## Computed volume per atom, Young's modulus and transverse speed of sound for crystals of space group P4/mmm

Calculated volume per atom, Young's modulus and transverse speed of sound (method MACE-MPA-0, code MACE) are tabulated for 18 crystals of space group P4/mmm.

```
crystal,volume per atom (Å³),Young's modulus (GPa),transverse speed of sound (km/s)
Na6BiAs,25.580,24.89,1.67
LiInS,22.615,24.97,1.57
Y2Sc2O,21.894,116.43,3.30
Y2PN,19.027,179.45,3.88
Li2MgHg,18.716,36.06,1.62
SrPbO2,18.034,103.97,2.31
BaTaPO2,17.624,156.63,2.92
Ba2Hf3PbO9,14.709,233.34,3.25
NbAl2Ru3,14.542,297.44,3.70
BaSrHfSnO6,14.380,224.58,3.56
Sr2RuPbO6,14.251,154.15,2.98
BaSrNb2O6,13.926,189.45,3.46
NbWSiC,13.433,211.25,2.87
Sr2TaRuO6,13.285,173.58,3.09
TiSnPb2O6,13.243,207.70,3.09
Sr3Ru2SnO9,13.063,180.30,3.34
TiCo2W,13.030,224.75,2.75
Sr2TaAlO6,12.447,249.74,3.97
```

Na6BiAs has the largest volume per atom in the table (25.580 Å³), and Sr2TaAlO6 has the smallest volume per atom (12.447 Å³). Where the volume per atom is larger, the Young's modulus is usually lower.

Compare NbAl2Ru3 and Sr3Ru2SnO9: volume per atom 14.542 Å³ and 13.063 Å³, Young's modulus 297.44 GPa and 180.30 GPa. Despite the larger volume per atom, NbAl2Ru3 has the higher Young's modulus. The mean volume per atom is 14.198 Å³ for the 7 crystals that contain strontium and 17.674 Å³ for all others. Y2PN and Li2MgHg have nearly the same volume per atom (19.027 Å³ and 18.716 Å³) but clearly different Young's moduli (179.45 GPa and 36.06 GPa).